Calculated density and volume per atom for crystals of three elements

The table lists density and volume per atom for 12 crystals of three elements. I calculated every value with PBEsol, running the unnamed code.

| crystal | density (g/cm³) | volume per atom (Å³) |
|---|---|---|
| YInN2 (P4/mmm) | 7.09 | 13.564 |
| FeSbTe (P2_1/c) | 8.55 | 19.752 |
| Th4CdCu (I422) | 11.59 | 26.369 |
| AlRu8W3 (R3m) | 13.13 | 14.618 |
| Fe2Co3Pd3 (Fmmm) | 10.17 | 12.401 |
| Ti3Nb2N5 (R-3m) | 6.78 | 9.782 |
| Al2Cu3Ag3 (R-3m) | 8.34 | 14.149 |
| La2BiN (P4/nmm) | 7.76 | 26.790 |
| Si2Ge3Sn3 (Fmm2) | 4.99 | 26.213 |
| SnSe4C (C2/m) | 5.18 | 23.866 |
| SrSeO3 (P2_1/m) | 4.74 | 15.043 |
| LiCuS (P4/nmm) | 4.05 | 13.999 |

The largest volume per atom belongs to La2BiN (26.790 Å³), while Ti3Nb2N5 has the smallest (9.782 Å³). Between the density and the volume per atom there is no clear connection in these results. The relation behind all this is simple: density equals mean atomic mass divided by volume per atom, and with u and Å³ the result times 1.6605 is in g/cm³.